### Films with (100) faces that contain oxygen: calculated minimum direct gap and electron affinity

The table below lists the minimum direct gap and electron affinity of 9 films with (100) faces that contain oxygen, all calculated with PBEsol in the unnamed code.

```
crystal,crystal structure,film,minimum direct gap (eV),electron affinity (eV)
TiO2(100),Pbcn,9.1 Å,2.4,5.342
SiO2(100),Pna2_1,10.2 Å,2.4,4.553
PbO2(100),Pbcn,7.6 Å,0.6,7.278
V2O5(100),Pmmn,3.5 Å,2.5,5.215
GeO2(100),rutile,4.4 Å,2.8,5.938
Lu4S5O(100),C2,4.9 Å,2.1,3.288
Pb3O4(100),Pbam,10.2 Å,1.5,4.816
SiGeO4(100),P2_1,4.3 Å,4.4,4.020
BiVO4(100),I4_1/amd,11.0 Å,2.5,4.966
```

The minimum direct gap spans from 0.6 eV for PbO2(100) up to 4.4 eV for SiGeO4(100). We see no systematic link between the minimum direct gap and the electron affinity among these crystals.